# Point defects in crystals that contain iodine compared by substitution energy and gap between filled and empty levels

For 9 point defects in crystals that contain iodine, the table gives substitution energy and gap between filled and empty levels. The values come from r2SCAN calculations that I run in the unnamed plane-wave code.

| crystal | crystal structure | defect | substitution energy (eV) | gap between filled and empty levels (eV) |
|---|---|---|---|---|
| Ba2I2O | Ibam | P-doped, cell of 50 atoms | 5.78 | 0.92 |
| K3I2Cl | P-3m1 | S-doped, cell of 24 atoms | 2.80 | 0.00 |
| Mg2AsI | P3m1 | Au-doped, −0.75% biaxial strain in the (0001) plane, cell of 36 atoms | 2.00 | 0.00 |
| ZnAg2I4 | Pmn2_1 | Bi-doped, cell of 28 atoms | 1.92 | 1.00 |
| ThSnI6 | P-31c | Sc-doped, cell of 32 atoms | 1.87 | 0.00 |
| ZnI2 | – | S-doped, sheet, cell of 36 atoms | 1.44 | 0.75 |
| MgCdPI | P3m1 | As-doped, −1% biaxial strain in the (0001) plane, cell of 36 atoms | 0.02 | 0.76 |
| Cs2PtI6 | Fm-3m | Ga-doped, cell of 36 atoms | -0.23 | 0.00 |
| Cs2SnI5Br | I4mm | Nb-doped, cell of 36 atoms | -1.00 | 0.03 |

The substitution energy is highest for P-doped Ba2I2O, at 5.78 eV, and lowest for Nb-doped Cs2SnI5Br, at -1.00 eV. In this table, the substitution energy does not follow the gap between filled and empty levels in any clear way.